Calculated density of states near the Fermi level, formation energy and mean nearest-neighbour distance for 12 crystals of space group I4/mmm that contain nitrogen follow. Method: PBE, program: CP2K. Calculations like these say nothing about synthesis. Some of the crystals listed exist only on paper.

\begin{tabular}{lrrr}
\hline
crystal & DOS within 0.2 eV of the Fermi level (states/eV per atom) & formation energy (eV/atom) & mean nearest-neighbour distance (Å) \\
\hline
YSc4N5 & 0.02 & -1.903 & 2.227 \\
ZrHf4N5 & 0.31 & -1.855 & 2.258 \\
Hf4TiN5 & 0.35 & -1.849 & 2.207 \\
ZrHf2CN2 & 0.24 & -1.641 & 2.268 \\
Hf2TiCN2 & 0.27 & -1.639 & 2.201 \\
Zr3CN2 & 0.26 & -1.576 & 2.299 \\
Ti5C2N3 & 0.35 & -1.463 & 2.130 \\
Hf4RuN5 & 0.33 & -1.461 & 2.188 \\
Ti2NbCN2 & 0.36 & -1.320 & 2.137 \\
Ti2VCN2 & 0.42 & -1.319 & 2.090 \\
ZrW2N3 & 0.52 & -0.496 & 2.142 \\
W4N3 & 0.68 & -0.016 & 2.122 \\
\hline
\end{tabular}

Mean nearest-neighbour distance and density of states near the Fermi level tend to move in opposite directions: where mean nearest-neighbour distance is larger, density of states near the Fermi level is usually lower. The tendency does not hold for Zr3CN2 and YSc4N5. Despite a larger mean nearest-neighbour distance (2.299 Å against 2.227 Å), Zr3CN2 has a higher density of states near the Fermi level, 0.26 states/eV per atom against 0.02 states/eV per atom. A further case runs against the trend. Ti5C2N3 has a mean nearest-neighbour distance of 2.130 Å and a density of states near the Fermi level of 0.35 states/eV per atom, while ZrW2N3 has 2.142 Å and 0.52 states/eV per atom, so ZrW2N3 has the larger mean nearest-neighbour distance of the two, yet its density of states near the Fermi level is higher. Mean nearest-neighbour distance is largest for Zr3CN2, at 2.299 Å, and smallest for Ti2VCN2, at 2.090 Å. Ti5C2N3 and W4N3 have nearly the same mean nearest-neighbour distance (2.130 Å, 2.122 Å) but clearly different density of states near the Fermi level (0.35 states/eV per atom, 0.68 states/eV per atom).